Calculations with PBEsol, run in the unnamed plane-wave code, provide the mean nearest-neighbour distance, density and formation energy of the 17 crystals of space group R-3m below. The formula gives the mean atomic mass directly. It is not an outcome of the calculations.

```
crystal      mean nearest-neighbour distance (Å)  density (g/cm³)  formation energy (eV/atom)  mean atomic mass (u)
LiScO2                                    1.8512             2.83                     -2.9012                    21
Mg3Zn2O5                                  2.1087             4.96                     -2.2064                    28
RbCd4P3                                   2.6902             5.32                     -0.1808                    79
InCu3O2                                   1.9363             6.07                     -0.4196                    56
Cd4SeS3                                   2.7169             6.39                     -0.5341                    78
InCuO2                                    1.9101             6.40                     -1.1552                    53
TiNbC2                                    2.1787             6.53                     -0.8123                    41
GeSb2Te2Se2                               2.8852             6.58                     -0.0650                   104
HgSn3Se4                                  2.9286             7.13                     -0.3579                   109
Hf3Al4C6                                  2.1086             7.76                     -0.5160                    55
NiPdO2                                    1.9333             7.84                     -0.7199                    49
Ag2Sn                                     2.8717             9.51                      0.0445                   111
WB3                                       1.8662             9.90                     -0.3263                    54
Co2Ni2Ru                                  2.4569            10.04                      0.1274                    67
NbAuN2                                    2.0459            10.09                     -0.4168                    79
Hf3Sb2                                    2.9451            11.12                     -0.3680                   156
FePt                                      2.5550            15.58                      0.0109                   125
```

Of all entries, Co2Ni2Ru has the highest formation energy (0.1274 eV/atom) and LiScO2 the lowest formation energy (-2.9012 eV/atom). As a rule, the formation energy is higher where the mean atomic mass is higher, with some exceptions.

Against the trend, the formation energy of Hf3Sb2 is lower than that of Co2Ni2Ru, -0.3680 eV/atom against 0.1274 eV/atom, although its mean atomic mass is higher, 156 u against 67 u. A mean formation energy of -1.4805 eV/atom holds for the 5 crystals that contain oxygen, against -0.2829 eV/atom for the rest.